## Films with (010) faces that contain nitrogen: minimum direct gap, electron affinity and ionisation energy

All 9 films with (010) faces that contain nitrogen in the table were run with LDA in CP2K, and the columns give minimum direct gap, electron affinity and ionisation energy. For the structures themselves, a prior relaxation with r2SCAN was used.

```
crystal	crystal structure	film	minimum direct gap (eV)	electron affinity (eV)	ionisation energy (eV)
Ti2N2O(010)	Cc	5.1 Å	1.61	4.7	6.3
Ga3AlN4(010)	Cm	7.9 Å	1.89	4.2	6.0
KCSN(010)	Pbcm	16.4 Å	4.10	2.0	6.0
AlB2N3(010)	Cc	12.1 Å	2.50	3.1	5.6
AlGa3P2N2(010)	Cm	8.8 Å	1.43	4.2	5.5
MgCd2C3N6(010)	C2/m	5.2 Å	2.27	3.2	5.3
AlGa3PN3(010)	Cm	8.3 Å	1.19	4.1	5.3
Sc4InN5(010)	Immm	6.8 Å	0.75	3.6	4.2
Sc4AlInN6(010)	C2/m	14.0 Å	0.55	3.2	3.8
```

There is a tendency for ionisation energy and minimum direct gap to rise together: where the ionisation energy is higher, the minimum direct gap is usually larger too. Against the tendency, Ti2N2O(010) and AlB2N3(010) stand the other way round in minimum direct gap: Ti2N2O(010) has the higher ionisation energy (6.3 eV vs. 5.6 eV), but a minimum direct gap of 1.61 eV, which is smaller than 2.50 eV. For Sc4AlInN6(010) the minimum direct gap is 0.55 eV, the smallest in the set, whereas KCSN(010) reaches 4.10 eV, the largest.